For 6 crystals of space group I-4, band gap, effective electron mass and effective hole mass were computed. The method was RPBE, and the program was GPAW. The table shows the results. The structures used here come from a relaxation with PBEsol. That step came first.

\begin{tabular}{lrrr}
\hline
crystal & band gap (eV) & electron mass (mₑ) & hole mass (mₑ) \\
\hline
MgCd4O5 & 0.411 & 0.11 & 0.325 \\
Cd4HgTe5 & 0.608 & 0.05 & 0.134 \\
GaInCdTe4 & 1.098 & 0.11 & 0.203 \\
LaPS4 & 1.554 & 0.47 & 0.883 \\
YPS4 & 1.556 & 1.42 & 0.600 \\
InPS4 & 2.475 & 0.39 & 0.834 \\
\hline
\end{tabular}

The band gap is largest for InPS4 (2.475 eV) and smallest for MgCd4O5 (0.411 eV). Crystals with a larger band gap mostly have a larger effective electron mass as well. Cd4HgTe5 does not follow this. Its band gap is larger than that of MgCd4O5, 0.608 eV against 0.411 eV. Yet its effective electron mass is smaller: 0.05 mₑ against 0.11 mₑ. Compare LaPS4 and YPS4. The band gap is 1.554 eV and 1.556 eV, nearly equal. The effective electron mass is 0.47 mₑ and 1.42 mₑ, clearly different. The crystals that contain sulfur number 3. Their band gap is 1.862 eV on average, against 0.706 eV for the others.